### Lattice parameter a and band gap for a set of crystals of space group Pmc2_1

Quantum ESPRESSO was used to compute the lattice parameter a and band gap of 6 crystals of space group Pmc2_1 with LDA. The table collects the results.

| crystal | a (Å) | band gap (eV) |
|---|---|---|
| HfTiSi2 | 3.660 | 0.0 |
| Pt2SiGe | 3.616 | 0.0 |
| Ni2SiGe | 3.394 | 0.0 |
| GaAlAs2 | 3.968 | 1.0 |
| GaAlP2 | 3.819 | 1.3 |
| MgZnSe2 | 4.025 | 1.8 |

The 3 crystals that contain silicon have a mean band gap of 0.0 eV. The others average 1.4 eV. As a rule, the band gap goes up with the lattice parameter a. It is a tendency, not a law. The tendency does not hold for GaAlAs2 and GaAlP2. With 3.968 Å against 3.819 Å, GaAlAs2 has the larger lattice parameter a, but with 1.0 eV against 1.3 eV, its band gap is smaller.